Crystals that contain tellurium compared by transverse speed of sound, longitudinal speed of sound and density

Here we turn to 19 crystals that contain tellurium. Their transverse speed of sound, longitudinal speed of sound and density, as calculated with PBE in the unnamed code, are listed in the table that follows.

```
crystal,transverse speed of sound (km/s),longitudinal speed of sound (km/s),density (g/cm³)
Sn3Pb3Te5S (Pmmm),1.88,3.262,6.9
Pb6Te2SeS3 (C2/m),1.85,3.253,7.7
ZnTe (P6_222),2.06,3.675,6.0
PtTe2 (Pa-3),1.73,3.631,10.0
ZnHgTeS (P-4m2),1.50,3.219,6.3
Ga2TeS2 (P1),2.00,3.455,4.1
Hg3TeS2 (I-4m2),1.32,2.875,7.3
Cd2TeSe (R3m),1.60,3.257,5.4
CsTe2O6 (R-3m),3.48,5.871,5.4
ZnHg2Te3 (Imm2),1.49,2.883,6.9
Pb3Te2S (P-3m1),1.79,3.123,7.8
Mg4TeSe3 (R3m),2.12,4.290,3.3
Sn4TeSe2S5 (Cm),2.04,3.553,4.8
Cd2TeS (P3m1),1.63,3.400,5.2
Zn3CdTe2Se2 (Fmm2),1.98,3.726,5.4
MnCdTe2 (R3m),1.56,3.230,5.2
Zn5TeSe3S (Imm2),2.32,4.268,5.0
MgTe (wurtzite),1.82,3.698,3.7
W2TeO9 (Cmmm),4.35,7.304,5.8
```

On the whole, crystals with a higher longitudinal speed of sound also tend to have a higher transverse speed of sound, although the trend is not without exceptions. PtTe2 is one case that doesn't fit. Its longitudinal speed of sound of 3.631 km/s is higher than the 3.262 km/s of Sn3Pb3Te5S. Its transverse speed of sound of 1.73 km/s is lower than the 1.88 km/s of Sn3Pb3Te5S. The longitudinal speed of sound is highest for W2TeO9, where it reaches 7.304 km/s, and lowest for Hg3TeS2, where it comes to 2.875 km/s.